For 10 crystals of space group Fddd that contain sulfur, we calculated the lattice parameter a, minimum direct gap and effective hole mass with r2SCAN, using VASP. The results are collected in the table that follows.

\begin{tabular}{lrrr}
\hline
crystal & a (Å) & minimum direct gap (eV) & hole mass (mₑ) \\
\hline
K2VAgS4 & 5.791 & 1.637 & 1.24 \\
K2LiVS4 & 5.797 & 1.827 & 1.99 \\
Rb2LiVS4 & 5.830 & 1.855 & 2.00 \\
Cs2LiVS4 & 5.878 & 1.887 & 2.27 \\
Ag2SO4 & 5.560 & 1.904 & 1.33 \\
K2AgSbS4 & 6.390 & 2.170 & 1.58 \\
K2NbAgS4 & 5.917 & 2.439 & 1.45 \\
K2TaAgS4 & 5.943 & 2.775 & 1.40 \\
Rb2TaAgS4 & 5.960 & 2.851 & 1.54 \\
Cs2TaAgS4 & 5.992 & 2.959 & 1.72 \\
\hline
\end{tabular}

No crystal here exceeds K2AgSbS4 in lattice parameter a, which reaches 6.390 Å, and none falls below Ag2SO4, at 5.560 Å. Crystals with a larger lattice parameter a tend to have a larger minimum direct gap as well. Compare K2LiVS4 and Ag2SO4: the lattice parameter a is larger for K2LiVS4 (5.797 Å, against 5.560 Å), while the minimum direct gap is smaller (1.827 eV, against 1.904 eV). In the series K2TaAgS4 5.943 Å, Rb2TaAgS4 5.960 Å, Cs2TaAgS4 5.992 Å, only one element changes, moving down a group of the periodic table, and the lattice parameter a rises at every step.